Calculated volume per atom and formation energy of 10 crystals that contain tantalum are given below. Method: mBEEF. Program: VASP 6.6.1.

| crystal | volume per atom (Å³) | formation energy (eV/atom) |
|---|---|---|
| TaSn (zinc blende) | 30.2 | 1.7094 |
| TaGe (zinc blende) | 23.8 | 1.1556 |
| TaNb6 (I4/mmm) | 17.5 | −0.0050 |
| TaNbW2 (Heusler) | 16.2 | −0.0830 |
| Ta3NbMo4 (P4/mmm) | 16.2 | −0.1856 |
| Ta2Al3Cu (R-3m) | 14.6 | −0.3821 |
| TaS (NiAs type) | 14.9 | −0.5938 |
| Ta2Al3Ir (P6_3/mmc) | 14.9 | −0.6228 |
| Ta2Al3Pt (P6_3/mmc) | 15.1 | −0.7073 |
| Hf3TaN4 (P4/mmm) | 11.1 | −1.5641 |

The largest volume per atom belongs to TaSn, at 30.2 Å³. The smallest belongs to Hf3TaN4, at 11.1 Å³. Crystals with a higher formation energy mostly have a larger volume per atom as well. The tendency does not hold for Ta2Al3Cu and Ta2Al3Pt. Although the formation energy of Ta2Al3Cu (−0.3821 eV/atom) is higher than that of Ta2Al3Pt (−0.7073 eV/atom), its volume per atom (14.6 Å³) is smaller than that of Ta2Al3Pt (15.1 Å³).